Comparison of band gaps across crystals that contain boron

The values of band gaps shown here for 11 crystals that contain boron come from LDA calculations carried out in SIESTA 5.4.2. Before these calculations, all structures had been relaxed using rVV10. Unlike the other columns, the mean atomic mass comes straight from the formula rather than from the calculations.

```
crystal   structure  band gap (eV)  mean atomic mass (u)
BN         P6_3/mmc            3.4                  12.4
AlB2N3         C2/m            2.9                  15.1
AlBN2          Amm2            2.7                  16.5
AlB3N4         C2/m            2.6                  14.4
AlB2N3          R32            2.2                  15.1
GaB3P2N2       Pmm2            0.5                  24.0
InBN2            Cm            0.0                  38.4
BSbN2          Amm2            0.0                  40.1
ScBN2          Amm2            0.0                  20.9
AlB3As4        C2/m            0.0                  44.9
B5SbN6        P-6m2            0.0                  21.7
```

Broadly speaking, crystals whose band gap is larger mostly have a lower mean atomic mass. This does not hold for GaB3P2N2 and ScBN2. The band gap of GaB3P2N2 is larger (0.5 eV against 0.0 eV), but its mean atomic mass of 24.0 u is higher than the 20.9 u of ScBN2.